Using VASP 6.6.1 with PBEsol, the gap between filled and empty levels, maximum shift of a host atom and outward shift of the neighbours were calculated for 9 point defects in crystals that contain oxygen, and the table below gives the values.

| crystal | crystal structure | defect | gap between filled and empty levels (eV) | max. shift of a host atom (Å) | mean outward shift of neighbours (Å) |
|---|---|---|---|---|---|
| BaSrO2 | C2/m | Sr-on-Ba antisite, −3.6% biaxial strain in the (11-20) plane, cell of 36 atoms | 2.270 | 0.1 | −0.09 |
| CuPb2H4Cl2O4 | P4mm | Cl vacancy (4-fold site), cell of 25 atoms | 0.000 | 0.1 | −0.04 |
| ScGaCu2O4 | P-3m1 | Cu-on-Sc antisite, cell of 32 atoms | 0.017 | 0.0 | −0.02 |
| LaAl2BiO6 | I-42m | La-on-Bi antisite, cell of 40 atoms | 3.272 | 0.0 | 0.00 |
| BaO2 | I4/mmm | Ba vacancy, cell of 23 atoms | 0.000 | 0.1 | 0.07 |
| Ga2O3 | Ia-3 | Ga vacancy (site 1 of 2), cell of 39 atoms | 0.096 | 0.2 | 0.13 |
| SrTiO3 | R3m | O vacancy, cell of 34 atoms | 0.000 | 0.3 | 0.15 |
| SrMnO3 | I4/mcm | Mn vacancy, cell of 39 atoms | 0.000 | 0.2 | 0.15 |
| Cs6CuAuO2 | P-6m2 | Cs vacancy (site 2 of 2), cell of 29 atoms | 0.045 | 0.6 | 0.21 |

At one end of the range lies the Cs vacancy in Cs6CuAuO2, with an outward shift of the neighbours of 0.21 Å. At the other lies the Sr-on-Ba antisite in BaSrO2, with −0.09 Å. A tendency can be seen for the outward shift of the neighbours to be larger in crystals whose maximum shift of a host atom is larger. Compared with the La-on-Bi antisite in LaAl2BiO6, the Sr-on-Ba antisite in BaSrO2 has the larger maximum shift of a host atom (0.1 Å against 0.0 Å). Even so, its outward shift of the neighbours is smaller: −0.09 Å against 0.00 Å.